This table holds the band gap, ionisation energy and electron affinity of 8 films with (010) faces. The numbers come from rev-vdW-DF2 calculations run in CP2K 2026.2.

| crystal | crystal structure | film | band gap (eV) | ionisation energy (eV) | electron affinity (eV) |
|---|---|---|---|---|---|
| Si3Ge(010) | Imm2 | 12.8 Å, H-capped | 0.79 | 4.58 | 3.8 |
| YSc3Al2In3N9(010) | – | 7 Å, Al at the surface | 0.70 | 4.90 | 4.2 |
| YSc3Ga2In3N9(010) | – | 7 Å, Ga at the surface | 0.28 | 4.88 | 4.6 |
| Ru2Te3Se(010) | – | 13 Å, Se at the surface | 0.22 | 5.13 | 4.9 |
| YIn2N3(010) | Immm | 4.8 Å | 0.29 | 4.31 | 4.0 |
| Ru2Te3S(010) | – | 13 Å, S at the surface | 0.16 | 5.19 | 5.0 |
| Lu2YSc3In3N9(010) | – | 7 Å, Lu at the surface | 1.05 | 4.23 | 3.2 |
| YScInN3(010) | – | 7 Å, Y at the surface | 1.17 | 4.17 | 3.0 |

Crystals with a larger electron affinity tend to have a smaller band gap. Not all crystals follow it. YSc3Al2In3N9(010) has a larger electron affinity than YIn2N3(010), 4.2 eV versus 4.0 eV. Its band gap, however, is larger: 0.70 eV versus 0.29 eV. Group the crystals by whether they contain indium. The 5 that do have a mean electron affinity of 3.8 eV. Those that do not have a mean of 4.6 eV.